Defect formation energy and density of states near the Fermi level, calculated with PBEsol in VASP 6.6.1, for 14 point defects in crystals that contain indium. Values are below.

```
crystal     crystal structure                                                      defect  defect formation energy (eV)  DOS within 0.4 eV of the Fermi level (states/eV per atom)
Nb3In                   Pm-3n                                In vacancy, cell of 31 atoms                          3.63                                                       1.33
Al3InC3                 P-6m2                           Li interstitial, cell of 29 atoms                         -0.75                                                       0.23
GaIn2Sb3                 P3m1                         In-on-Ga antisite, cell of 24 atoms                         -0.01                                                       0.05
Ti3InN4                 Pm-3m                  N vacancy (next to 6 Ti), cell of 31 atoms                          2.09                                                       0.36
Ga3InC3                 P-6m2                         Ga-on-In antisite, cell of 28 atoms                         -0.50                                                       0.24
In3Sb2As                P-3m1                           In interstitial, cell of 25 atoms                          0.78                                                       0.37
Li3GaIn                   R3m  Li vacancy (next to 3 Ga, 4 In and 7 Li), cell of 34 atoms                          0.93                                                       0.22
InAu3BiSb              P2_1/m                                Sb vacancy, cell of 23 atoms                          0.81                                                       0.43
Mn6GaInC2               Fm-3m                                In vacancy, cell of 39 atoms                          2.70                                                       0.90
GaIn2Te2Se               P3m1                         Te-on-Ga antisite, cell of 24 atoms                          0.85                                                       0.44
Al3In                  I4/mmm                                In vacancy, cell of 35 atoms                          0.44                                                       0.45
GaInAsN                  P3m1                         In-on-Ga antisite, cell of 36 atoms                         -0.23                                                       0.30
KIn9Ni2                P6/mmm        In vacancy (next to 8 In and 2 Ni), cell of 23 atoms                          0.58                                                       0.35
Hf3InN4                 Pm-3m                                In vacancy, cell of 31 atoms                         -3.36                                                       0.20
```

Largest value of density of states near the Fermi level is for the In vacancy in Nb3In (1.33 states/eV per atom). Smallest is for the In-on-Ga antisite in GaIn2Sb3 (0.05 states/eV per atom). Sorting by defect formation energy roughly sorts by density of states near the Fermi level too. A higher defect formation energy mostly goes with a higher density of states near the Fermi level. The Li vacancy in Li3GaIn and the In vacancy in Al3In go against this. Defect formation energy: 0.93 eV for the Li vacancy in Li3GaIn, 0.44 eV for the In vacancy in Al3In. Density of states near the Fermi level: 0.22 states/eV per atom for the Li vacancy in Li3GaIn, 0.45 states/eV per atom for the In vacancy in Al3In. So the Li vacancy in Li3GaIn has the higher defect formation energy but the lower density of states near the Fermi level.